We collect here the Poisson's ratio, minimum direct gap and longitudinal speed of sound of 10 crystals of space group Pmm2. PBEsol calculations in VASP 6.6.1 provide every value.

```
crystal	Poisson's ratio	minimum direct gap (eV)	longitudinal speed of sound (km/s)
Mg4Te3Se	0.3552	2.00	3.875
BeCdSeS	0.3163	1.50	4.799
Zn4TeSeS2	0.3076	1.11	4.595
Be2Cd4Te5Se	0.3277	0.95	3.604
Zn4TeSe3	0.3040	0.91	4.215
Al2GaBAs4	0.2562	0.66	5.732
Al3BAsP3	0.2704	0.64	7.489
Al4SbAsP2	0.2737	0.60	6.149
GaB3SbAs3	0.1972	0.27	6.241
AlGa2InSb4	0.2701	0.15	4.041
```

The longitudinal speed of sound ranges from 3.604 km/s for Be2Cd4Te5Se to 7.489 km/s for Al3BAsP3. The Poisson's ratio and the longitudinal speed of sound mostly move in opposite directions in this table. Compare BeCdSeS with AlGa2InSb4: the Poisson's ratio of BeCdSeS, 0.3163, exceeds that of AlGa2InSb4, 0.2701, yet the longitudinal speed of sound of BeCdSeS, 4.799 km/s, is higher than the 4.041 km/s of AlGa2InSb4.

Some of these crystals exist only on paper, and calculations of this kind do not show whether all of them can be made.